For 6 crystals of space group Cmme that contain fluorine, the table reports formation energy, net spin moment per atom and volume per atom. All entries come from PBE+U calculations run in VASP.

| crystal | formation energy (eV/atom) | net moment per atom (μB) | volume per atom (Å³) |
|---|---|---|---|
| EuZrF6 | -4.16 | 0.9 | 14.4 |
| BaMnF6 | -2.96 | 0.4 | 14.8 |
| SrVF6 | -3.40 | 0.1 | 13.0 |
| Ca2CoO3F | -2.75 | 0.0 | 12.6 |
| HfCoF6 | -3.40 | 0.0 | 11.8 |
| MnBiF6 | -2.64 | 0.0 | 13.7 |

As a rule, though not always, the entries with a larger net spin moment per atom also show a larger volume per atom. Consider EuZrF6 and BaMnF6. Although the net spin moment per atom of EuZrF6 is larger (0.9 μB against 0.4 μB), its volume per atom is smaller: 14.4 Å³ against 14.8 Å³.